For 6 crystals that contain yttrium, the table gives the mean nearest-neighbour distance and density of states near the Fermi level as calculated with rMS-RPBEl using VASP.

| crystal | structure | mean nearest-neighbour distance (Å) | DOS within 0.2 eV of the Fermi level (states/eV per atom) |
|---|---|---|---|
| YInCu2 | Heusler | 2.86 | 0.34 |
| YP | CsCl type | 3.02 | 0.37 |
| Y3InN | Pm-3m | 2.61 | 0.40 |
| YAs | CsCl type | 3.10 | 0.47 |
| YSb | CsCl type | 3.29 | 0.80 |
| YBi | CsCl type | 3.37 | 1.03 |

The mean nearest-neighbour distance ranges from 2.61 Å for Y3InN to 3.37 Å for YBi. A larger mean nearest-neighbour distance mostly goes with a higher density of states near the Fermi level. One exception is YInCu2. It has a larger mean nearest-neighbour distance than Y3InN, 2.86 Å against 2.61 Å, but a lower density of states near the Fermi level, 0.34 states/eV per atom against 0.40 states/eV per atom. The series YP 3.02 Å, YAs 3.10 Å, YSb 3.29 Å, YBi 3.37 Å changes a single element down its group, and the mean nearest-neighbour distance increases throughout.